**The change in volume per atom, distance to the site's neighbours and maximum gap near the Fermi level of point defects in crystals that contain tin**

The table below lists the change in volume per atom, distance to the site's neighbours and maximum gap near the Fermi level of 11 point defects in crystals that contain tin. I calculated all values with PBE+D3(BJ) in VASP.

| crystal | crystal structure | defect | change in volume (%) | mean distance to neighbours (Å) | max. gap near the Fermi level (eV) |
|---|---|---|---|---|---|
| SnS2 | CdI2 type | 25% Ga, +1.6% biaxial strain in the (0001) plane | -7.556 | 2.5148 | 0.648 |
| ZrSnS4 | P3m1 | 4.17% As | -0.563 | 2.6833 | 0.203 |
| SnO | Pmn2_1 | 12.5% F, −0.5% biaxial strain in the (010) plane | -0.487 | 2.3798 | 1.139 |
| ZnSnSe2 | R3m | 14.3% Al | -0.192 | 2.3707 | 0.525 |
| ZrSnSe3S | P3m1 | Cl-doped, cell of 24 atoms | -0.103 | 2.7032 | 0.276 |
| TiSnS4 | P-3m1 | Sc-doped, cell of 24 atoms | 0.035 | 2.5480 | 0.264 |
| Sn4Se7S | P3m1 | Cl-doped, cell of 36 atoms | 0.518 | 2.8083 | 0.329 |
| HfSnS4 | P3m1 | Se-doped, cell of 24 atoms | 1.011 | 2.6799 | 1.012 |
| ZnSnTe2 | R3m | Hg-doped, cell of 28 atoms | 1.488 | 2.7939 | 0.226 |
| HfSnSe3S | P3m1 | Te-doped, cell of 24 atoms | 3.256 | 2.8708 | 0.272 |
| Sn2SeS3 | P3m1 | 8.33% I | 4.618 | 3.0242 | 0.478 |

Crystals with a larger change in volume per atom mostly turn out to have a larger distance to the site's neighbours as well. The tendency does not hold for ZnSnSe2 with 14.3% Al compared with SnS2 with 25% Ga. Although the change in volume per atom of ZnSnSe2 with 14.3% Al is larger (-0.192 % against -7.556 %), its distance to the site's neighbours, 2.3707 Å, is smaller than the 2.5148 Å of SnS2 with 25% Ga. The changes in volume per atom range from -7.556 % for SnS2 with 25% Ga up to 4.618 % for Sn2SeS3 with 8.33% I.